We now look at 11 crystals of two elements. Their elastic constant C44 and longitudinal speed of sound, as given below, come from r2SCAN calculations carried out in the unnamed code. The mean atomic mass is not a calculated result. It follows directly from the chemical formula.

| crystal | mean atomic mass (u) | C44 (GPa) | longitudinal speed of sound (km/s) |
|---|---|---|---|
| In2Au (CdI2 type) | 142.2 | 15 | 2.46 |
| HgS (zinc blende) | 116.3 | 22 | 3.23 |
| OsPb (P2_13) | 198.7 | 56 | 3.43 |
| GeO2 (I-42d) | 34.9 | 19 | 3.84 |
| MgAg2 (cubic Laves) | 80.0 | 35 | 4.08 |
| NaPt2 (cubic Laves) | 137.7 | 92 | 4.30 |
| TaGa3 (I4/mmm) | 97.5 | 80 | 5.03 |
| CuS (zinc blende) | 47.8 | 27 | 5.04 |
| ReO3 (ReO3 type) | 58.6 | 75 | 7.82 |
| ZrBe5 (P6/mmm) | 22.7 | 170 | 8.94 |
| MoO3 (P6/mmm) | 36.0 | 60 | 9.00 |

Among these crystals, MoO3 has the highest longitudinal speed of sound, at 9.00 km/s, and In2Au the lowest longitudinal speed of sound, at 2.46 km/s. Crystals with a higher mean atomic mass mostly have a lower longitudinal speed of sound, although this is a tendency rather than a strict rule. Not every pair follows this. Although TaGa3 has a higher mean atomic mass than GeO2 (97.5 u against 34.9 u), its longitudinal speed of sound is higher (5.03 km/s against 3.84 km/s). The 3 crystals that contain oxygen have a mean longitudinal speed of sound of 6.89 km/s, while the others have a mean of 4.56 km/s.